# Shear modulus, elastic constant C44 and mean nearest-neighbour distance for a set of crystals of space group I4/mmm

Given: the shear modulus, elastic constant C44 and mean nearest-neighbour distance of 18 crystals of space group I4/mmm, as calculated with r2SCAN in VASP 6.6.1.

| crystal | shear modulus (GPa) | C44 (GPa) | mean nearest-neighbour distance (Å) |
|---|---|---|---|
| Sc2AlN3 | 169.80 | 194.32 | 2.0871 |
| Sc2GaN3 | 146.46 | 164.15 | 2.1495 |
| Sc2InN3 | 136.42 | 149.05 | 2.2370 |
| Al4Co2RhRu | 135.79 | 141.42 | 2.5030 |
| ZrCo2Si2 | 124.90 | 128.78 | 2.3568 |
| TaAl3 | 115.93 | 117.06 | 2.7113 |
| Cr2Ga | 109.24 | 107.71 | 2.4405 |
| NbAl5Ni2 | 98.04 | 115.13 | 2.4911 |
| ThRu2Ge2 | 77.87 | 76.75 | 2.6120 |
| HfTaGe | 76.68 | 83.52 | 2.7470 |
| AlCu2 | 49.93 | 111.18 | 2.5212 |
| Ca4As2O | 45.69 | 41.52 | 2.5723 |
| Bi2TeO2 | 34.98 | 23.20 | 2.5638 |
| Sc2FeGe2Sn4 | 31.12 | 27.50 | 2.6582 |
| ZrH2 | 27.25 | 32.23 | 2.0799 |
| Bi2SeO2 | 26.67 | 8.88 | 2.5164 |
| Au2Sn | 19.27 | 17.99 | 2.7866 |
| Cd | 11.55 | 28.81 | 2.9207 |

Crystals with a higher elastic constant C44 mostly have a higher shear modulus. The tendency does not hold for AlCu2 against ThRu2Ge2. With an elastic constant C44 of 111.18 GPa against 76.75 GPa, AlCu2 still has a shear modulus of 49.93 GPa, which is lower than the 77.87 GPa of ThRu2Ge2.